Calculated density and mean nearest-neighbour distance for crystals of space group Imma that contain cobalt

For 7 crystals of space group Imma that contain cobalt I have put together the density and mean nearest-neighbour distance below. None of these numbers are measured. They come from PBE calculations run in the unnamed code. Only the mean atomic mass is not a calculated value here. It is taken from the formula of each crystal.

| crystal | density (g/cm³) | mean atomic mass (u) | mean nearest-neighbour distance (Å) |
|---|---|---|---|
| FeCo | 8.355 | 57 | 2.4837 |
| Co2PtO4 | 7.971 | 54 | 1.9999 |
| TaCo2O4 | 7.512 | 52 | 1.9949 |
| Co2SnO4 | 6.007 | 43 | 2.0329 |
| Co2RuO4 | 6.581 | 40 | 1.9528 |
| CoNiSi4 | 4.895 | 38 | 2.3139 |
| FeCoSi4 | 4.861 | 38 | 2.3252 |

There is no clear pattern linking the mean nearest-neighbour distance to the density in these data. Of the crystals in the table, FeCo has the largest mean nearest-neighbour distance (2.4837 Å) and Co2RuO4 the smallest mean nearest-neighbour distance (1.9528 Å). PBE usually gives volumes slightly larger than measured ones, and so densities slightly too low.